### Calculated minimum optical phonon frequency, maximum zone-centre phonon frequency without LO shift and density of crystals of space group P3m1

The table below lists the minimum optical phonon frequency, maximum zone-centre phonon frequency without LO shift and density of 14 crystals of space group P3m1, calculated with PET-MAD-S 1.6 in UPET 0.3.1.

| crystal | min. optical phonon at Γ (cm⁻¹) | max. phonon at Γ, no LO shift (cm⁻¹) | density (g/cm³) |
|---|---|---|---|
| CdPdPtSb | 102.34 | 177.99 | 10.931 |
| ZrHf3Nb2N6 | 70.45 | 536.12 | 10.805 |
| Ta2GeSn | 96.58 | 227.42 | 10.218 |
| LaAlInN3 | 79.87 | 601.75 | 6.958 |
| ScAuSe2 | 71.85 | 293.23 | 6.360 |
| Al3In3Sb5N | -209.78 | 543.85 | 5.033 |
| Ga3As2P | 58.40 | 348.42 | 4.923 |
| Mg2Zn3BeTe6 | 22.80 | 452.70 | 4.838 |
| Mg5Hg3SeS7 | 18.20 | 390.21 | 4.364 |
| Cd2PCl | 36.84 | 311.21 | 4.350 |
| GaAs3N4 | -34.80 | 871.81 | 4.308 |
| MgZn2Cd3S6 | 28.39 | 400.42 | 4.132 |
| YAl4BN6 | -68.88 | 1137.03 | 3.727 |
| Al2SbAsP2 | 51.35 | 453.68 | 3.524 |

At 10.931 g/cm³, the density of CdPdPtSb is the highest listed here. The lowest value, 3.524 g/cm³, is that of Al2SbAsP2. In general, the minimum optical phonon frequency tends to be higher where the density is higher, though not in every case. Not every pair follows the pattern. For Al3In3Sb5N and Al2SbAsP2, the densities are 5.033 g/cm³ and 3.524 g/cm³, so Al3In3Sb5N has the higher density, yet the minimum optical phonon frequencies are -209.78 cm⁻¹ and 51.35 cm⁻¹, and the minimum optical phonon frequency of Al3In3Sb5N is the lower one. The phonon frequencies are listed in the table below. Imaginary frequencies are written as negative numbers, and any of them means that the structure is not stable in this form.